## Oxygen vacancies in crystals that contain oxygen: calculated defect formation energy and outward shift of the neighbours

This table covers 12 oxygen vacancies in crystals that contain oxygen. The columns give defect formation energy and outward shift of the neighbours, calculated with MACE-MPA-0 using MACE 0.3.16.

```
crystal	crystal structure	defect	defect formation energy (eV)	mean outward shift of neighbours (Å)
Al2SiO5	P-1	O vacancy (site 9 of 10), cell of 31 atoms	6.599	-0.199
Mg2Al3GaO8	C2/m	O vacancy (next to 2 Al, 1 Ga and 1 Mg), cell of 27 atoms	6.501	-0.059
Sr2Zr7O16	R-3	O vacancy (site 1 of 4), cell of 24 atoms	6.410	0.179
Y2TaNbO8	C2	O vacancy (site 3 of 4), cell of 23 atoms	6.223	0.152
AlGaO3	R3c	O vacancy, cell of 39 atoms	5.950	-0.038
MgZnO2	R-3m	O vacancy, cell of 27 atoms	5.722	-0.088
ZrTi2Pb3O9	P4mm	O vacancy (site 1 of 6), cell of 29 atoms	5.411	0.018
Sr2NbRuO6	I4/m	O vacancy (6-fold site), cell of 29 atoms	4.559	-0.014
GeSn3O8	C2/m	O vacancy (site 1 of 3), cell of 35 atoms	3.775	0.074
Zr2HfGeO8	Pm	O vacancy (site 4 of 8), cell of 23 atoms	3.679	0.153
In2SiGeO7	Cm	O vacancy (site 2 of 5), cell of 32 atoms	3.587	-0.213
Li3BiO4	P2/c	O vacancy (5-fold site), cell of 31 atoms	1.961	0.130
```

Between the defect formation energy and the outward shift of the neighbours, this table shows no clear connection.